We calculated the formation energy, mean nearest-neighbour distance and density of states near the Fermi level for 12 crystals that contain cadmium, using PBEsol in CP2K, and collected the results in the table that follows. Unlike the other columns, the mean atomic mass follows from the formula alone.

| crystal | structure | formation energy (eV/atom) | mean nearest-neighbour distance (Å) | DOS within 0.2 eV of the Fermi level (states/eV per atom) | mean atomic mass (u) |
|---|---|---|---|---|---|
| LiCdO2 | R-3m | -1.09 | 2.206 | 1.10 | 37.84 |
| Sr2CdPt | R3m | -0.44 | 2.995 | 0.59 | 120.68 |
| CrCdTe2 | R3m | -0.06 | 2.728 | 0.51 | 104.90 |
| CdSb | P4/mmm | 0.13 | 2.917 | 0.46 | 117.09 |
| KCdI3 | cubic perovskite | -1.05 | 3.207 | 0.36 | 106.44 |
| ZnCd2Pd | Pmm2 | -0.21 | 2.782 | 0.31 | 99.16 |
| CdGeP2 | R3m | 0.01 | 2.386 | 0.25 | 61.75 |
| LiCdPtSn | F-43m | -0.42 | 2.846 | 0.25 | 108.28 |
| CdSiP2 | R3m | -0.03 | 2.304 | 0.25 | 50.61 |
| LiCdPdSn | F-43m | -0.39 | 2.845 | 0.25 | 86.12 |
| CdPbP2 | R3m | 0.11 | 2.578 | 0.19 | 95.39 |
| Cd5Se4O | I4/mmm | -0.52 | 2.565 | 0.11 | 89.39 |

If you run down the column, KCdI3 has the largest mean nearest-neighbour distance at 3.207 Å, and LiCdO2 has the smallest at 2.206 Å. The mean nearest-neighbour distance and the mean atomic mass go the same way on the whole, in that the larger the one, the higher the other, as a rule rather than without fail. An exception is KCdI3: its mean nearest-neighbour distance is larger than that of CdSb (3.207 Å against 2.917 Å), yet its mean atomic mass is lower (106.44 u against 117.09 u).